Worked example on crystals that contain sulfur: minimum direct gaps

The values in the table were not taken from experiment but calculated with LAK in VASP: they gave the minimum direct gaps of 11 crystals that contain sulfur. The calculations started from structures that had been relaxed with PBE+D3(BJ). The column for mean atomic mass did not come from the calculations. It was worked out from the formula.

\begin{tabular}{lrrr}
\hline
crystal & structure & minimum direct gap (eV) & mean atomic mass (u) \\
\hline
Mo2TeSe2S & Cm & 0.840 & 84.92 \\
W4Se3S5 & P1 & 1.332 & 94.38 \\
WMoTe2S2 & Cm & 1.388 & 99.85 \\
WSnS4 & P-6m2 & 1.400 & 71.80 \\
HfPtSe2S2 & P-3m1 & 1.472 & 99.27 \\
Pt2SnS6 & P-3m1 & 1.496 & 77.91 \\
W3MoSe4S4 & Cm & 1.540 & 90.97 \\
HfS3 & P2\_1/m & 1.771 & 68.67 \\
ZrS2 & CdI2 type & 1.881 & 51.78 \\
WS2 & P6\_3/mmc & 2.049 & 82.65 \\
Al2S3 & P-3m1 & 2.393 & 30.03 \\
\hline
\end{tabular}

As a rule, though not without exceptions, the crystals with the higher mean atomic mass were those with the smaller minimum direct gap. This did not hold for HfPtSe2S2 and Mo2TeSe2S. Although the mean atomic mass was higher for HfPtSe2S2 (99.27 u) than for Mo2TeSe2S (84.92 u), the minimum direct gap of HfPtSe2S2 (1.472 eV) was larger than that of Mo2TeSe2S (0.840 eV). Averaged over the 4 crystals that contain selenium, the minimum direct gap was 1.296 eV. The remaining crystals averaged 1.768 eV.